For 10 point defects in crystals that contain niobium, the distance to the site's neighbours and maximum gap near the Fermi level are given in the following table. The values were obtained from calculations with PBEsol in the unnamed plane-wave code.

\begin{tabular}{lrrrr}
\hline
crystal & crystal structure & defect & mean distance to neighbours (Å) & max. gap near the Fermi level (eV) \\
\hline
Nb2O5 & C2/c & 12.5\% V & 1.92 & 2.24 \\
KLiTaNbO6 & R3 & Sr-doped, cell of 40 atoms & 2.75 & 2.35 \\
LaNbO4 & I4\_1/a & Ta-doped, cell of 48 atoms & 1.87 & 4.15 \\
K2NbSbO6 & Pmm2 & Ba-doped, cell of 40 atoms & 2.81 & 0.38 \\
TaNbN2 & Cm & Hf-doped, cell of 32 atoms & 2.24 & 0.48 \\
K3NbO8 & I-42m & 16.7\% Ca & 2.75 & 2.71 \\
NbVO5 & Cc & 10\% N & 1.83 & 0.69 \\
LiNbO2 & P6\_3/mmc & W-doped, cell of 32 atoms & 2.10 & 1.52 \\
NbGa2SbO8 & Cm & Si-doped, cell of 48 atoms & 1.83 & 1.83 \\
Li2TaNbO6 & R3 & W-doped, cell of 40 atoms & 1.94 & 2.91 \\
\hline
\end{tabular}

The maximum gap near the Fermi level ranges from 0.38 eV for Ba-doped K2NbSbO6 to 4.15 eV for Ta-doped LaNbO4. If the maximum gap near the Fermi level and the distance to the site's neighbours of the crystals are compared, no clear pattern is found.